Results for crystals of two elements: elastic constant C44, shear modulus and elastic constant C12

The following table holds 7 crystals of two elements together with their elastic constant C44, shear modulus and elastic constant C12, all calculated by me with bond-order in LAMMPS.

| crystal | structure | C44 (GPa) | shear modulus (GPa) | C12 (GPa) |
|---|---|---|---|---|
| CdTe | wurtzite | 14.1 | 16 | 27.8 |
| ZnTe | wurtzite | 19.4 | 21 | 46.0 |
| CdTe | zinc blende | 19.7 | 16 | 29.5 |
| CdSe | zinc blende | 22.8 | 19 | 43.5 |
| ZnTe | zinc blende | 26.3 | 21 | 48.4 |
| GaAs | wurtzite | 37.6 | 41 | 50.1 |
| GaAs | zinc blende | 47.8 | 41 | 53.7 |

In most cases, the crystal with the higher elastic constant C44 also has the higher elastic constant C12. I note an exception in CdTe (zinc blende) and ZnTe (wurtzite): CdTe (zinc blende) has the higher elastic constant C44 (19.7 GPa, against 19.4 GPa for ZnTe (wurtzite)), while its elastic constant C12 of 29.5 GPa is lower than the 46.0 GPa of ZnTe (wurtzite). Split into two groups, the table gives a mean elastic constant C44 of 19.9 GPa for the 4 crystals that contain tellurium and 36.1 GPa for all others.